Computed maximum shift of a host atom and gap between filled and empty levels for a set of point defects in crystals that contain selenium

Listed here are 17 point defects in crystals that contain selenium together with their maximum shift of a host atom and gap between filled and empty levels, as calculated in tblite at the GFN1-xTB level.

```
crystal,crystal structure,defect,max. shift of a host atom (Å),gap between filled and empty levels (eV)
WSeS,Cm,"W vacancy (next to 1 S and 5 Se), cell of 23 atoms",0.501,0.000
WSe2,P6_3/mmc,"Cu interstitial, cell of 25 atoms",0.352,0.000
W2Mo2Se7S,P3m1,"S-on-W antisite (site 2 of 2), cell of 36 atoms",0.303,0.000
Mo4Se7S,Pm,"Mo interstitial, cell of 25 atoms",1.350,0.000
Mo2Se3S,P3m1,"Mo interstitial, cell of 25 atoms",1.331,0.000
ZrSe2,CdI2 type,"Se-on-Zr antisite, +0.75% biaxial strain in the (0001) plane, cell of 27 atoms",0.093,0.155
MoSe2,P6_3/mmc,"Se vacancy, +3.6% biaxial strain in the (0001) plane, cell of 23 atoms",0.401,0.190
W2Mo2Se3S5,Pm,"S-on-Mo antisite (next to 5 S and 1 Se), cell of 24 atoms",0.087,0.237
W2Mo2TeSe7,Pm,"Se vacancy (site 7 of 7), cell of 23 atoms",0.242,0.244
Mo4TeSe7,P3m1,"Se vacancy (site 3 of 7), cell of 35 atoms",0.279,0.408
WMo3Se8,P-6m2,"Se vacancy (site 3 of 4), cell of 35 atoms",0.256,0.431
W2MoSe2S4,Cm,"Se vacancy (next to 1 Mo and 2 W), cell of 26 atoms",0.178,0.933
PtSe2,–,"Pt-on-Se antisite, sheet, cell of 36 atoms",0.029,1.063
WMoSe4,P-6m2,"W-on-Mo antisite, cell of 24 atoms",0.037,1.156
W3MoSe7S,P3m1,"S-on-Se antisite (site 7 of 7), cell of 36 atoms",0.036,1.217
Mo3Se2S4,–,"S-on-Se antisite, sheet, cell of 36 atoms",0.044,1.272
W2Se3S,P3m1,"S-on-Se antisite (site 3 of 3), cell of 24 atoms",0.019,1.450
```

The Mo interstitial in Mo4Se7S has the largest maximum shift of a host atom in the table, at 1.350 Å, while the S-on-Se antisite in W2Se3S has the smallest, at 0.019 Å. Where the maximum shift of a host atom is larger, the gap between filled and empty levels is usually smaller, although the relation is not strict. The Se vacancy in Mo4TeSe7 does not follow this pattern: its maximum shift of a host atom is larger than that of the Se-on-Zr antisite in ZrSe2 (0.279 Å against 0.093 Å), yet its gap between filled and empty levels is larger (0.408 eV against 0.155 eV).